Calculated maximum atomic spin moment and substitution energy of 9 point defects in crystals that contain aluminium. Method PBEsol, program unnamed.

| crystal | crystal structure | defect | max. spin moment of an atom (μB) | substitution energy (eV) |
|---|---|---|---|---|
| MnAlFe2 | Heusler | Mo-doped, cell of 32 atoms | 2.094 | 1.3 |
| AlRu | CsCl type | Mn-doped, cell of 32 atoms | 2.466 | 1.1 |
| MnAlGe | P4/nmm | Hg-doped, cell of 24 atoms | 2.014 | 1.2 |
| Sc2AlGaO6 | R3 | Zn-doped, cell of 40 atoms | 0.112 | 3.0 |
| TaAlO4 | C2/m | N-doped, cell of 36 atoms | 0.528 | 5.1 |
| MnAl | P4/mmm | Ga-doped, cell of 32 atoms | 2.302 | 0.2 |
| AlGa7N8 | Cm | Si-doped, cell of 48 atoms | 0.158 | 5.6 |
| TiAl4Mo | C2/m | Cr-doped, cell of 24 atoms | 1.033 | 0.7 |
| AlHO2 | Pa-3 | F-doped, cell of 32 atoms | 0.118 | 3.5 |

On the whole, the larger the maximum atomic spin moment, the lower the substitution energy. An exception is Mo-doped MnAlFe2: its maximum atomic spin moment is larger than that of Cr-doped TiAl4Mo (2.094 μB against 1.033 μB), yet its substitution energy is higher (1.3 eV against 0.7 eV).

3 crystals contain oxygen. Their mean maximum atomic spin moment is 0.253 μB, that of the others 1.678 μB. Maximum atomic spin moment ranges from 0.112 μB for Zn-doped Sc2AlGaO6 to 2.466 μB for Mn-doped AlRu.

Neutral defects only, with energies taken relative to the pure elements as the source and sink of atoms.